# Maximum gap near the Fermi level and distance to the site's neighbours for a set of point defects in crystals that contain germanium

The table below lists the maximum gap near the Fermi level and distance to the site's neighbours of 10 point defects in crystals that contain germanium, as calculated with r2SCAN in VASP.

| crystal | crystal structure | defect | max. gap near the Fermi level (eV) | mean distance to neighbours (Å) |
|---|---|---|---|---|
| Si2GeSnO8 | Pm | 25% Al | 3.2 | 1.90 |
| GeO2 | Pbcn | N-doped, cell of 24 atoms | 2.2 | 1.92 |
| SiGeO4 | P-42_1m | Ga-doped, cell of 24 atoms | 4.0 | 1.94 |
| HfGe3O8 | Cmmm | 12.5% N | 2.2 | 1.97 |
| ScTaSiGeO8 | I-4m2 | Zr-doped, cell of 48 atoms | 4.3 | 2.22 |
| CsGeI3 | R3m | 8.33% S | 0.9 | 2.39 |
| SiGe3 | R3m | Ga-doped, cell of 28 atoms | 0.5 | 2.41 |
| Si3Ge5 | P3m1 | 5% Al | 0.4 | 2.43 |
| SiGe | C2/m | 5.56% Sb | 0.7 | 2.59 |
| GeSb2Te4 | – | 25% Pb, sheet | 0.8 | 3.22 |

With 4.3 eV, Zr-doped ScTaSiGeO8 shows the largest maximum gap near the Fermi level of the set, while Si3Ge5 with 5% Al, with 0.4 eV, shows the smallest. A tendency can be seen for the distance to the site's neighbours to be smaller in those crystals whose maximum gap near the Fermi level is larger.

An exception is Zr-doped ScTaSiGeO8 compared with N-doped GeO2: its maximum gap near the Fermi level is larger, 4.3 eV against 2.2 eV, yet its distance to the site's neighbours, 2.22 Å, is larger than the 1.92 Å of N-doped GeO2. Of the crystals listed, 5 contain oxygen. Their maximum gap near the Fermi level averages 3.2 eV, while the remaining crystals average 0.7 eV.